We calculated density and density of states near the Fermi level for 12 crystals of four elements with r2SCAN+rVV10, using VASP 6.6.1. The table gives the results.

```
crystal	structure	density (g/cm³)	DOS within 0.2 eV of the Fermi level (states/eV per atom)
Nb2Te2SeS	P3m1	6.380	1.09
VMoP2F2	P-6m2	4.883	0.71
TaReSe2S2	P3m1	8.141	0.66
HfTaNb2C2	P3m1	10.857	0.58
NbWTeSe3	P3m1	7.804	0.53
KScRu2O6	P4/mmm	5.556	0.51
MoSnSe2S2	Pm	5.474	0.29
ZrWSe2S2	P3m1	6.284	0.29
TlMo2BiO6	Pmm2	8.935	0.26
Si3GeSnC3	P3m1	4.612	0.19
CdSnTeSe	Pm	6.586	0.16
BaSrPb2O6	P4mm	7.936	0.15
```

The density of states near the Fermi level is highest for Nb2Te2SeS, at 1.09 states/eV per atom, and lowest for BaSrPb2O6, at 0.15 states/eV per atom. Across these crystals, the density of states near the Fermi level gives no clear indication of the density. Of the crystals listed, 3 contain niobium. Their mean density of states near the Fermi level is 0.73 states/eV per atom, compared with 0.36 states/eV per atom for the others. Whether every crystal listed here can be made is not settled by these calculations. Some are known only on paper.